## Calculated maximum instantaneous d-shell moment, maximum lasting d-shell moment, Sommerfeld coefficient and quasiparticle mass enhancement of crystals that contain phosphorus

The maximum instantaneous d-shell moment, maximum lasting d-shell moment, Sommerfeld coefficient and quasiparticle mass enhancement of 8 crystals that contain phosphorus were calculated with PBEsol+DMFT in w2dynamics 1.1.5 on the bands of Quantum ESPRESSO 7.5, and the results are collected in the following table. The calculations were done on structures relaxed beforehand with a separate method, PBEsol. DMFT describes the paramagnet at 600 K.

```
crystal  structure  max. instantaneous moment of a d shell (μB)  max. lasting moment of a d shell (μB)  Sommerfeld coefficient γ (mJ/(K²·mol of atoms))  mass enhancement
CaMn2P2      P-3m1                                         2.53                                    1.8                                            12.78              3.66
LaMnPO      P4/nmm                                         2.36                                    1.5                                             6.05              2.88
FeP         I4/mmm                                         1.97                                    1.1                                            11.16              2.28
Cr3P4         Immm                                         1.96                                    0.4                                             1.60              1.26
FeNiP        P-62m                                         1.93                                    1.0                                             8.92              2.44
MoP      NiAs type                                         1.72                                    0.1                                             1.15              1.11
Co3P4         Immm                                         1.38                                    0.2                                             1.88              1.29
LaNiPO      P4/nmm                                         1.01                                    0.1                                             0.82              1.16
```

- There is a general tendency for the Sommerfeld coefficient to be larger in crystals whose maximum lasting d-shell moment is larger, even if not every pair follows it.
- A case that runs against it is LaMnPO, whose maximum lasting d-shell moment of 1.5 μB exceeds the 1.1 μB of FeP, while its Sommerfeld coefficient of 6.05 mJ/(K²·mol of atoms) is smaller than the value for FeP, 11.16 mJ/(K²·mol of atoms).
- Of all the crystals in the table, CaMn2P2 has the largest Sommerfeld coefficient, 12.78 mJ/(K²·mol of atoms), and LaNiPO the smallest, 0.82 mJ/(K²·mol of atoms).